### Mean nearest-neighbour distance and density of states near the Fermi level, films that contain aluminium

13 films that contain aluminium with their mean nearest-neighbour distance and density of states near the Fermi level, calculated with r2SCAN in the unnamed code.

| crystal | crystal structure | film | mean nearest-neighbour distance (Å) | DOS within 0.2 eV of the Fermi level (states/eV per atom) |
|---|---|---|---|---|
| BaAl4(100) | I4/mmm | 6.8 Å | 2.86 | 0.602 |
| Sr5Zn2Al3Ge5(11-20) | – | 11 Å, Zn at the surface | 2.70 | 0.397 |
| VAl3(100) | I4/mmm | 7.5 Å | 2.63 | 0.721 |
| AlCuAg(100) | Imm2 | 6.0 Å | 2.53 | 0.303 |
| Al2NiPt(100) | I4/mmm | 6.2 Å | 2.50 | 0.395 |
| TaAlCo2(110) | Heusler | 8.3 Å | 2.49 | 0.564 |
| Al2Cu(100) | – | 9 Å, Al at the surface | 2.47 | 0.266 |
| Al3NiRu(110) | I4mm | 4.3 Å | 2.45 | 0.534 |
| AlCu(100) | C2/m | 10.9 Å | 2.44 | 0.270 |
| AlCo(110) | CsCl type | 12.0 Å | 2.41 | 0.450 |
| Al4GaCo5(110) | P4/mmm | 6.0 Å | 2.41 | 0.732 |
| Al2Fe3Co5(110) | – | 10 Å, Al at the surface | 2.40 | 0.251 |
| Al2CoNi(001) | P2_1 | 4.6 Å | 2.34 | 0.758 |

Density of states near the Fermi level and mean nearest-neighbour distance show no clear relation in this table. BaAl4(100) tops the table in mean nearest-neighbour distance with 2.86 Å, and Al2CoNi(001) comes last with 2.34 Å.